Table of formation energy, shear modulus, minimum optical phonon frequency and elastic constant C33 for crystals of two elements

This entry gives formation energy, shear modulus, minimum optical phonon frequency and elastic constant C33 for 12 crystals of two elements. The values come from PET-OMat-S calculations in UPET.

| crystal | formation energy (eV/atom) | shear modulus (GPa) | min. optical phonon at Γ (cm⁻¹) | C33 (GPa) |
|---|---|---|---|---|
| ScZn2 (I4_1/amd) | -0.251 | 22 | 63.87 | 72.3 |
| ZnAl4 (R-3m) | 0.005 | 22 | 68.45 | 103.0 |
| Al2Re (P6_3/mmc) | 0.184 | 56 | 111.16 | 212.6 |
| SiC (wurtzite) | -0.257 | 186 | 256.32 | 542.1 |
| Re5Mo3 (P4/mmm) | 0.158 | 95 | -102.50 | 404.0 |
| Nb5Mo3 (R32) | 0.082 | 49 | 97.39 | 242.2 |
| Al5Fe3 (P4/mmm) | -0.359 | 104 | 131.92 | 214.8 |
| ErSc (WC type) | 0.028 | 27 | 101.28 | 89.1 |
| V7Fe6 (R-3m) | -0.124 | 70 | 102.29 | 212.6 |
| NbP (I4_1md) | -0.984 | 107 | 177.80 | 249.5 |
| Hf8N5 (P-4m2) | -1.433 | 96 | 88.99 | 298.6 |
| NiAg (P4/mmm) | 0.281 | 45 | 157.69 | 152.7 |

The elastic constant C33 of SiC is 542.1 GPa, the highest here. The elastic constant C33 of ScZn2 is 72.3 GPa, the lowest here. A higher elastic constant C33 mostly goes with a higher shear modulus in this table. Compare Re5Mo3 with Al5Fe3. Re5Mo3 has the higher elastic constant C33 (404.0 GPa against 214.8 GPa), but its shear modulus is lower (95 GPa against 104 GPa). Some frequencies below may be negative. These are imaginary frequencies, and they mean the structure is not stable in this form.